# Crystals of space group R3m compared by density, density of states near the Fermi level and band gap

Here we look at 15 crystals of space group R3m. For each one, the density, density of states near the Fermi level and band gap were computed with LDA, using GPAW, and the results are collected in the table.

| crystal | density (g/cm³) | DOS within 0.2 eV of the Fermi level (states/eV per atom) | band gap (eV) |
|---|---|---|---|
| TaSe2 | 9.10 | 0.78 | 0.000 |
| SiGe2C | 4.78 | 0.14 | 0.000 |
| NbSeS | 5.88 | 0.87 | 0.000 |
| InBSbN | 6.58 | 0.12 | 0.000 |
| Hg2AsCl | 7.49 | 0.17 | 0.000 |
| TaTe2 | 9.71 | 0.86 | 0.000 |
| Li2Zn2AlSb | 4.65 | 0.26 | 0.000 |
| LiAlPCl | 1.96 | 0.41 | 0.000 |
| Hg2AsI | 7.84 | 0.10 | 0.000 |
| TaNbMoC2 | 10.99 | 0.50 | 0.000 |
| PtPbTeSe | 10.46 | 0.42 | 0.000 |
| Li2Zn2GaSb | 5.31 | 0.27 | 0.000 |
| NbSe2 | 6.80 | 0.85 | 0.000 |
| GaInSb2 | 5.85 | 0.02 | 0.000 |
| NbS2 | 4.83 | 0.84 | 0.000 |

Of all the crystals listed, TaNbMoC2 has the highest density and LiAlPCl the lowest density, with 10.99 g/cm³ and 1.96 g/cm³. The density of states near the Fermi level and the density do not follow each other in any clear way across these crystals. Keep in mind that LDA tends to give volumes a little smaller than measured, which makes the densities slightly too high.